Band gaps across crystals of space group I-4m2

Calculations with r2SCAN in VASP 6.6.1 supplied the band gaps for the 8 crystals of space group I-4m2 listed here. All structures entered the calculations already relaxed, the relaxation having been done with PBE. The mean atomic mass is included for reference. It depends only on the formula and not on any calculation.

| crystal | band gap (eV) | mean atomic mass (u) |
|---|---|---|
| Hf2TiNbO8 | 0.00 | 52.15 |
| GaGeBiS4 | 0.00 | 68.51 |
| GaGeBiSe4 | 0.00 | 95.32 |
| GaGeBiTe4 | 0.00 | 123.10 |
| Zn4PbS5 | 1.51 | 62.90 |
| Mg5Te2S3 | 2.50 | 47.29 |
| ZrTiO4 | 2.60 | 33.85 |
| Zr2SiSnO8 | 3.97 | 38.10 |

Separating out the 3 crystals that contain germanium gives an average band gap of 0.00 eV for this group and 2.12 eV for all others. As a rule, though not without exceptions, the band gap falls as the mean atomic mass rises. One departure from the rule concerns Zn4PbS5 and Hf2TiNbO8. Although Zn4PbS5 has the higher mean atomic mass (62.90 u, compared with 52.15 u), its band gap of 1.51 eV is larger than the 0.00 eV of Hf2TiNbO8.